Calculated gap between filled and empty levels and outward shift of the neighbours of point defects in crystals that contain selenium

Calculated values of gap between filled and empty levels and outward shift of the neighbours are reported here for 13 point defects in crystals that contain selenium. All calculations used r2SCAN as implemented in VASP.

| crystal | crystal structure | defect | gap between filled and empty levels (eV) | mean outward shift of neighbours (Å) |
|---|---|---|---|---|
| Zn6Te5Se | P31m | Zn vacancy (site 3 of 3), cell of 35 atoms | 0.00 | -0.13 |
| BiSbSe3 | – | Bi vacancy, sheet, cell of 34 atoms | 0.00 | 0.08 |
| InCuGeSe4 | I-4 | Cu-on-In antisite, cell of 35 atoms | 0.00 | -0.21 |
| Sn3TeSe2 | Immm | Sn vacancy (site 2 of 2), cell of 29 atoms | 0.00 | 0.05 |
| Pb2TeSe | P4mm | Pb vacancy (next to 2 Se and 4 Te), cell of 31 atoms | 0.00 | 0.03 |
| WTeSe | – | W-on-Se antisite, sheet, cell of 36 atoms | 0.00 | 0.10 |
| Zn2HgSeS2 | P3m1 | Zn vacancy (site 1 of 4), cell of 35 atoms | 0.00 | -0.07 |
| ZnCd3Te3Se | R3m | Te-on-Zn antisite, cell of 32 atoms | 0.31 | 0.26 |
| Mg3Te2Se | I-4m2 | Mg vacancy (next to 4 Te), cell of 29 atoms | 0.38 | -0.25 |
| GaSe | – | Se vacancy, sheet, cell of 35 atoms | 1.06 | -0.25 |
| WSeS | – | Se vacancy, sheet, cell of 35 atoms | 1.31 | -0.05 |
| Zn4Te2SeS | P-42m | Se vacancy, cell of 31 atoms | 1.92 | 0.00 |
| Mg3Zn2CdSe6 | P3m1 | Mg-on-Zn antisite (site 2 of 2), cell of 36 atoms | 1.95 | 0.08 |

Gap between filled and empty levels and outward shift of the neighbours show no consistent connection in these data.